The values in the table were obtained from HSE06 calculations in VASP and cover the band gap, formation energy and density of 12 crystals that contain gallium.

| crystal | structure | band gap (eV) | formation energy (eV/atom) | density (g/cm³) |
|---|---|---|---|---|
| Ga3Sb2As5 | Imm2 | 1.143 | -0.22 | 4.9 |
| Ga3InSb4 | P-43m | 0.445 | -0.23 | 5.5 |
| Ga6SbAs4P | P3m1 | 0.398 | -0.40 | 5.2 |
| GaBN2 | P3m1 | 4.906 | -0.52 | 5.3 |
| Al8Ga2SbAs5P4 | C2 | 1.857 | -0.58 | 3.6 |
| GaCd2AuS4 | I-42m | 1.445 | -0.59 | 5.5 |
| MgGaInTe4 | I-4 | 2.115 | -0.61 | 5.0 |
| Ga4Te2SeS3 | Cm | 2.929 | -0.66 | 4.4 |
| Al2GaAg3S6 | P31m | 2.465 | -0.70 | 4.8 |
| Zn2GaAgS4 | Ama2 | 1.513 | -0.73 | 4.3 |
| Li2Ga2TeSe3 | C2 | 2.938 | -0.97 | 4.3 |
| Ta3NbGa4O16 | C2 | 4.991 | -2.54 | 7.6 |

Within this set, knowing the density of a crystal said little about its formation energy. The highest density in the table was found for Ta3NbGa4O16 (7.6 g/cm³), the lowest density for Al8Ga2SbAs5P4 (3.6 g/cm³).